Minimum optical phonon frequency, bulk modulus and volume per atom of crystals that contain indium

The minimum optical phonon frequency, bulk modulus and volume per atom shown here for 9 crystals that contain indium were obtained by calculation, with PBEsol as the method and the unnamed code as the program. Unlike the other columns, the mean atomic mass needs no calculation beyond the chemical formula.

```
crystal	structure	min. optical phonon at Γ (cm⁻¹)	mean atomic mass (u)	bulk modulus (GPa)	volume per atom (Å³)
ScInO3	Cm	65.45	41.6	143.6	12.496
LiInSeS	I2_12_12_1	70.42	58.2	36.4	24.000
Al3InSe4	Pm-3m	57.16	64.0	68.0	21.077
In6PN5	P31m	74.39	65.8	118.8	16.827
AlInSbN	P3m1	60.66	69.4	71.3	21.299
InSbAsN	P3m1	68.48	81.4	72.4	22.288
In4Se3S	Pm-3m	34.28	91.0	60.3	23.925
In5Ag2	C2/m	29.55	112.8	54.7	22.178
In3Pb	Cmmm	27.81	137.9	45.1	26.785
```

The highest minimum optical phonon frequency in the table belongs to In6PN5, at 74.39 cm⁻¹, and the lowest to In3Pb, at 27.81 cm⁻¹. The mean atomic mass and the minimum optical phonon frequency tend to run against each other. Where the mean atomic mass is higher, the minimum optical phonon frequency is mostly lower. One exception is In6PN5 compared with ScInO3. Although the mean atomic mass of In6PN5 is higher, at 65.8 u against 41.6 u, its minimum optical phonon frequency of 74.39 cm⁻¹ is higher than the 65.45 cm⁻¹ of ScInO3. Whether all of these crystals can be made is not something such calculations reveal. Some of them exist only on paper.